Covered here: 11 crystals with the cubic Laves structure, each with its formation energy and elastic constant C12 as calculated by PET-OMat-S in UPET.

```
crystal  formation energy (eV/atom)  C12 (GPa)
NbRu2                       -0.0118        208
NbCo2                       -0.1532        141
HfV2                         0.0224        113
HfFe2                       -0.3197         77
ZrCd2                       -0.0287         58
NaCu2                        0.0905         42
Ga2Pb                        0.0506         36
NaBi2                       -0.1460         31
ThMg2                        0.0112         28
LaAl2                       -0.5093         24
SrLi2                        0.0068         12
```

No clear relation between elastic constant C12 and formation energy appears in this table. NbRu2 has the highest elastic constant C12 in the table, at 208 GPa, and SrLi2 the lowest, at 12 GPa.